The lattice parameter a and band gap of 8 crystals of space group Pmc2_1 that contain oxygen were computed in GPAW at the PBEsol level and are listed here. The mean atomic mass comes from the chemical formula, not from the calculations.

<table>
<tr><th>crystal</th><th>a (Å)</th><th>band gap (eV)</th><th>mean atomic mass (u)</th></tr>
<tr><td>TaSbO5</td><td>3.82</td><td>1.4</td><td>54.7</td></tr>
<tr><td>HfVO4</td><td>3.85</td><td>0.0</td><td>48.9</td></tr>
<tr><td>BaTi2PbO6</td><td>3.93</td><td>2.1</td><td>53.6</td></tr>
<tr><td>HfSnO4</td><td>3.94</td><td>2.7</td><td>60.2</td></tr>
<tr><td>ZrTiO4</td><td>3.85</td><td>2.8</td><td>33.8</td></tr>
<tr><td>TiVO4</td><td>3.78</td><td>0.0</td><td>27.1</td></tr>
<tr><td>TiGeO4</td><td>3.65</td><td>2.7</td><td>30.7</td></tr>
<tr><td>HfTiO4</td><td>3.85</td><td>2.8</td><td>48.4</td></tr>
</table>

The largest lattice parameter a in the table belongs to HfSnO4, at 3.94 Å, and the smallest to TiGeO4, at 3.65 Å. The lattice parameter a and the mean atomic mass mostly rise together across the table. HfVO4 and TaSbO5 run against this tendency: HfVO4 has the larger lattice parameter a (3.85 Å against 3.82 Å), yet its mean atomic mass is lower, 48.9 u against 54.7 u.